Below are 7 films that contain nitrogen with their ionisation energy and band gap, each calculated in CP2K using PBEsol. The crystal structures come from an earlier relaxation with r2SCAN.

```
crystal,crystal structure,film,ionisation energy (eV),band gap (eV)
Li2CN2(100),I4/mmm,3.7 Å,5.06,3.74
ScGaN2(11-20),P3m1,8.4 Å,4.35,1.78
Li5NCl2(11-20),R-3m,5.4 Å,3.31,1.74
Al2PN(11-20),R3m,6.9 Å,5.39,1.30
Sc4InN5(010),Immm,9.0 Å,4.01,0.69
Ge2SiN4(010),P2_1/m,4.5 Å,6.04,0.53
Sr3CrN3(0001),P6_3/m,10.4 Å,2.36,0.29
```

The band gap and the ionisation energy show no clear relation here. At the top in band gap stands Li2CN2(100) with 3.74 eV, at the bottom Sr3CrN3(0001) with 0.29 eV.